The following 9 crystals that contain vanadium are listed with their Fermi velocity and density of states near the Fermi level, as calculated with LDA in the program FLEUR. The crystal structures had been relaxed with r2SCAN before these calculations. The mean atomic mass follows from the formula alone and does not come from the calculations.

```
crystal,mean atomic mass (u),mean Fermi velocity (×10⁵ m/s),DOS within 0.2 eV of the Fermi level (states/eV per atom)
VRu (CsCl type),76,3.070,1.58
VMoN2 (Pmm2),44,3.775,0.47
ZrVCN (R3m),42,3.929,0.46
VPtSi (half-Heusler),91,1.677,0.92
V2AlC (R3m),35,3.182,0.54
VRuSi (half-Heusler),60,2.272,1.59
VN (NiAs type),32,2.640,0.52
V3Ag (Cu3Au type),65,2.379,1.69
V3Pt (Cu3Au type),87,2.773,1.56
```

Crystals with a higher Fermi velocity tend to have a lower density of states near the Fermi level. The trend does not hold everywhere. Compared with VPtSi, VRu has a higher Fermi velocity (3.070 ×10⁵ m/s against 1.677 ×10⁵ m/s), but its density of states near the Fermi level is higher (1.58 states/eV per atom against 0.92 states/eV per atom).